**Calculated lattice parameter a and density for crystals of the Cu3Au type that contain aluminium**

Using UPET and PET-OMat-S, I worked out the lattice parameter a and density of 9 crystals of the Cu3Au type that contain aluminium. The results are gathered in the table.

| crystal | a (Å) | density (g/cm³) |
|---|---|---|
| AlCo3 | 3.572 | 7.4 |
| AlNi3 | 3.555 | 7.5 |
| AlPt3 | 3.918 | 16.9 |
| LiAl3 | 4.021 | 2.2 |
| Al3Au | 4.033 | 7.0 |
| HfAl3 | 4.088 | 6.3 |
| YAl3 | 4.264 | 3.6 |
| ErAl3 | 4.236 | 5.4 |
| AlCu3 | 3.676 | 7.3 |

As a rule of thumb, the density and the lattice parameter a pull in opposite directions here: where the density is higher, the lattice parameter a tends to be smaller. The rule does not hold for AlPt3 compared with AlCo3. Its density is higher (16.9 g/cm³ versus 7.4 g/cm³), but its lattice parameter a is larger (3.918 Å versus 3.572 Å).

HfAl3 and LiAl3 also go against the trend. With 6.3 g/cm³, the density of HfAl3 is higher than the 2.2 g/cm³ of LiAl3, but its lattice parameter a is larger, at 4.088 Å compared with 4.021 Å. YAl3 has the largest lattice parameter a here (4.264 Å), while AlNi3 sits at the other end with 3.555 Å.